For 11 crystals of space group Cm the transverse speed of sound and mean nearest-neighbour distance were computed with SevenNet-l3i5+D3(BJ), using SevenNet, and the results are listed below. The average atomic mass is just a consequence of the composition, so it is not an output of the calculations.

| crystal | mean atomic mass (u) | transverse speed of sound (km/s) | mean nearest-neighbour distance (Å) |
|---|---|---|---|
| MgCd2HgSe4 | 95.70 | 1.48 | 2.61 |
| InCdAgSe3 | 95.34 | 1.40 | 2.60 |
| GaIn5SbAs5 | 95.02 | 1.89 | 2.60 |
| Mg3Zn2CdTe6 | 90.14 | 1.64 | 2.72 |
| MgZn3Se4 | 67.04 | 1.92 | 2.47 |
| Mg3Cd3Se2S4 | 58.03 | 2.67 | 2.63 |
| Al4SbAs3 | 56.81 | 2.62 | 2.49 |
| Mg5Zn3TeSeS6 | 44.79 | 2.28 | 2.41 |
| AlGaIn2O6 | 42.23 | 2.91 | 1.96 |
| Mg7ZnTeSeS6 | 39.65 | 2.39 | 2.44 |
| ScTaNbAlO8 | 39.48 | 3.31 | 1.91 |

Crystals with a higher mean atomic mass tend to have a lower transverse speed of sound, though this is a tendency rather than a strict rule. Mg3Cd3Se2S4 and Mg5Zn3TeSeS6 are a case where the trend breaks. Although Mg3Cd3Se2S4 has the higher mean atomic mass, at 58.03 u versus 44.79 u, its transverse speed of sound is higher, at 2.67 km/s versus 2.28 km/s. The mean transverse speed of sound is 2.95 km/s for the 3 crystals that contain aluminium and 1.96 km/s for all the others.